## Calculated formation energy, shear modulus, elastic constant C12 and elastic constant C13 of crystals of space group P3m1 that contain oxygen

Using MACE-MPA-0 as implemented in MACE 0.3.16, the formation energy, shear modulus, elastic constant C12 and elastic constant C13 were calculated for 13 crystals of space group P3m1 that contain oxygen. The results are shown below.

| crystal | formation energy (eV/atom) | shear modulus (GPa) | C12 (GPa) | C13 (GPa) |
|---|---|---|---|---|
| Zn2CdO3 | −1.3881 | 29 | 86.59 | 85.24 |
| LaGdSeO2 | −3.2036 | 50 | 69.27 | 69.40 |
| ZrHfNbPb3O9 | −2.4793 | 35 | 97.76 | 81.14 |
| MgCu3O4 | −1.0993 | 22 | 130.84 | 100.18 |
| NdYO3 | −3.5589 | 31 | 133.00 | 93.63 |
| ZrTaNbO6 | −2.8204 | 75 | 194.90 | 233.66 |
| Mg4GeSnO8 | −2.3198 | 38 | 79.47 | 56.32 |
| LaGdTeO2 | −3.0086 | 43 | 60.20 | 61.34 |
| Mg3ZnO4 | −2.4570 | 48 | 103.55 | 75.43 |
| CdCu3O4 | −0.6559 | 14 | 106.32 | 87.45 |
| AlInCu2O4 | −1.4069 | 13 | 98.74 | 85.96 |
| Zn2CdCuO4 | −1.1531 | 24 | 95.97 | 87.97 |
| LaGd3O6 | −3.5791 | 25 | 131.22 | 87.56 |

Of the crystals in the table, ZrTaNbO6 has the highest elastic constant C13, 233.66 GPa, and Mg4GeSnO8 the lowest, 56.32 GPa. If we order the crystals by elastic constant C13, the elastic constant C12 mostly increases along the list as well. Not every pair follows this. Although Zn2CdCuO4 has a higher elastic constant C13 than Mg3ZnO4 (87.97 GPa against 75.43 GPa), its elastic constant C12 is lower (95.97 GPa against 103.55 GPa).